### Computed maximum atomic spin moment, volume per atom and formation energy in crystals of space group Cmcm that contain arsenic

For this exercise I calculated the maximum atomic spin moment, volume per atom and formation energy of 13 crystals of space group Cmcm that contain arsenic with PBE, running VASP 6.6.1, and collected the results in the table below. I did not calculate the mean atomic mass. It comes directly from the chemical formula.

| crystal | max. spin moment of an atom (μB) | volume per atom (Å³) | formation energy (eV/atom) | mean atomic mass (u) |
|---|---|---|---|---|
| Ni3BAs | 0.00 | 11.25 | -0.106 | 52.4 |
| Cs2NiAs2 | 0.00 | 33.16 | -0.422 | 94.9 |
| RbKNiAs2 | 0.00 | 28.98 | -0.405 | 66.6 |
| SrCo3Ni2As3 | 0.00 | 14.96 | -0.444 | 67.4 |
| Ca4NiPd4As5 | 0.00 | 20.38 | -0.865 | 72.8 |
| K2CoAs2 | 1.09 | 27.42 | -0.312 | 57.4 |
| Rb2CoAs2 | 1.11 | 30.29 | -0.283 | 75.9 |
| CsRbCoAs2 | 1.11 | 32.38 | -0.283 | 85.4 |
| Sr4Co5As5 | 1.33 | 20.33 | -0.482 | 72.8 |
| CaFe2Ni3As3 | 1.55 | 14.87 | -0.411 | 61.4 |
| VMn2BAs | 2.24 | 11.91 | -0.193 | 49.3 |
| Sr2MnAs2 | 3.08 | 25.68 | -0.672 | 76.0 |
| Rb2Mn5As4 | 3.83 | 21.89 | -0.206 | 67.8 |

The maximum atomic spin moment and formation energy columns show no clear relation to each other. I split the table into the 3 crystals that contain manganese and the remaining ones. Their mean maximum atomic spin moments are 3.05 μB and 0.62 μB.